## Crystals of space group P6/mmm: volumes per atom

The values in the following table are the volumes per atom of 12 crystals of space group P6/mmm. I obtained them from revPBE calculations carried out in the unnamed code. The mean atomic mass in the table is not a result of the calculations. It follows directly from the formula.

```
crystal,volume per atom (Å³),mean atomic mass (u)
Be,8.26,9.0
ZrB2,10.40,37.6
V,13.92,50.9
Ni,11.36,58.7
Zn,16.14,65.4
Ga,19.84,69.7
Ge,19.73,72.6
Y,33.51,88.9
Zr,23.53,91.2
Pd,16.03,106.4
Sb,28.10,121.8
Ta,18.89,180.9
```

The largest volume per atom in the table belongs to Y (33.51 Å³), the smallest to Be (8.26 Å³). I see a general tendency for the mean atomic mass to be higher in crystals whose volume per atom is larger. The mean atomic mass of Ga is lower than that of Pd (69.7 u against 106.4 u), even though Ga has the larger volume per atom (19.84 Å³ against 16.03 Å³).